Calculated values of volume per atom, Poisson's ratio and transverse speed of sound are given for 15 crystals that contain bismuth. All calculations were carried out in SevenNet at the SevenNet-0 level.

| crystal | structure | volume per atom (Å³) | Poisson's ratio | transverse speed of sound (km/s) |
|---|---|---|---|---|
| CuBiTe2 | P-4m2 | 34.416 | 0.45 | 0.836 |
| GaBiO4 | P3_121 | 16.085 | 0.37 | 0.961 |
| SrLa3Bi2 | Immm | 35.609 | 0.40 | 1.094 |
| SrLaBi | Imm2 | 37.116 | 0.35 | 1.326 |
| Sr2Pd4BiAsP2 | Amm2 | 21.080 | 0.40 | 1.463 |
| In4BiAs3 | P-43m | 32.174 | 0.36 | 1.498 |
| Bi4AsIO4 | C2/m | 20.566 | 0.24 | 1.688 |
| Bi2SeO6 | Ccce | 14.406 | 0.37 | 1.953 |
| YBiO3 | P3m1 | 14.861 | 0.36 | 2.085 |
| Ca4BiSbO | Cmcm | 26.566 | 0.29 | 2.109 |
| NiSnBi2O6 | R3 | 13.626 | 0.30 | 2.147 |
| Al2BBiO6 | C2 | 12.211 | 0.30 | 2.726 |
| KHf2BiO6 | Amm2 | 14.444 | 0.30 | 2.772 |
| Sn4Bi3SbO14 | R-3m | 13.937 | 0.31 | 2.895 |
| Al3BiO6 | R3 | 10.169 | 0.28 | 3.649 |

In general, the transverse speed of sound is lower where the volume per atom is larger. A counterexample is In4BiAs3, whose volume per atom (32.174 Å³) is larger than that of GaBiO4 (16.085 Å³) but whose transverse speed of sound (1.498 km/s) is higher than the value for GaBiO4 (0.961 km/s). The mean transverse speed of sound is 2.298 km/s among the 10 crystals that contain oxygen and 1.243 km/s among those that do not.